## Results for crystals of space group P-6m2: volume per atom and minimum optical phonon frequency

Below are 13 crystals of space group P-6m2 with their volume per atom and minimum optical phonon frequency, as calculated in UPET with PET-OMAD-S. The mean atomic mass column is taken from the formula rather than from the calculations.

```
crystal	mean atomic mass (u)	volume per atom (Å³)	min. optical phonon at Γ (cm⁻¹)
TaNb2CN2	67.8	10.866	122.43
SrAlGe	62.4	24.657	35.52
MgZnO2	30.4	11.186	194.32
Mo2SbAs	97.1	17.314	151.88
AlGaAsN	46.4	16.670	-372.37
ZrTaNb2N4	64.3	10.736	104.74
La2CdPtGe2	121.8	23.490	-39.55
Si3Ge	39.2	20.593	59.12
VMoN2	43.7	9.122	234.37
SiGe3	61.5	21.990	50.94
ZrHf3N4	85.3	11.437	90.19
TiAlMoC	45.7	13.169	86.09
Cd4P2Se	84.4	26.959	-67.34
```

Cd4P2Se comes out with the largest volume per atom, at 26.959 Å³, while VMoN2 has the smallest volume per atom, at 9.122 Å³. There is a rough trend that the minimum optical phonon frequency is lower where the volume per atom is larger. SrAlGe and AlGaAsN do not follow this. The volume per atom of SrAlGe is larger (24.657 Å³ versus 16.670 Å³), but its minimum optical phonon frequency of 35.52 cm⁻¹ is higher than the -372.37 cm⁻¹ of AlGaAsN. Averaged over the 4 crystals that contain germanium, the volume per atom is 22.682 Å³. For the rest it is 14.162 Å³. If you see a negative frequency in the phonon table, that is an imaginary mode, and it means the structure is not stable in the form given here.